## Log entry, point defects in crystals that contain tellurium: density of states near the Fermi level and distance to the site's neighbours

The table below lists the density of states near the Fermi level and distance to the site's neighbours of 11 point defects in crystals that contain tellurium, all calculated with PBEsol in GPAW.

\begin{tabular}{lrrrr}
\hline
crystal & crystal structure & defect & DOS within 0.4 eV of the Fermi level (states/eV per atom) & mean distance to neighbours (Å) \\
\hline
HfTeSe & – & 14.3\% As, sheet & 0.20 & 2.63 \\
Fe2TeO6 & P4\_2/mnm & 8.33\% P & 0.54 & 2.18 \\
Cu5Sn2Te7 & C2 & 20\% In & 0.32 & 2.82 \\
GaIn2Te2Se & P3m1 & Zn-doped, cell of 24 atoms & 0.38 & 2.81 \\
InAuTe2 & R3m & 14.3\% Si & 0.24 & 2.76 \\
Hf2TeSe2S & – & 12.5\% Nb, sheet & 0.30 & 2.63 \\
ZnCuTeS & R3m & 14.3\% Sb & 0.39 & 2.64 \\
SnTeSe & – & 25\% I, sheet & 0.33 & 3.13 \\
Ti3Te2Se2 & Pm & 25\% Br & 0.63 & 2.67 \\
Te & P4/mmm & 12.5\% Se & 0.55 & 3.05 \\
In2GeTe4 & – & As-doped, sheet, cell of 28 atoms & 0.32 & 2.63 \\
\hline
\end{tabular}

We see no clear connection between the distance to the site's neighbours and the density of states near the Fermi level in these crystals. Although ZnCuTeS with 14.3% Sb and Ti3Te2Se2 with 25% Br are close in distance to the site's neighbours (2.64 Å and 2.67 Å), they are well apart in density of states near the Fermi level (0.39 states/eV per atom and 0.63 states/eV per atom). No crystal in the table has a distance to the site's neighbours above that of SnTeSe with 25% I (3.13 Å) or below that of Fe2TeO6 with 8.33% P (2.18 Å).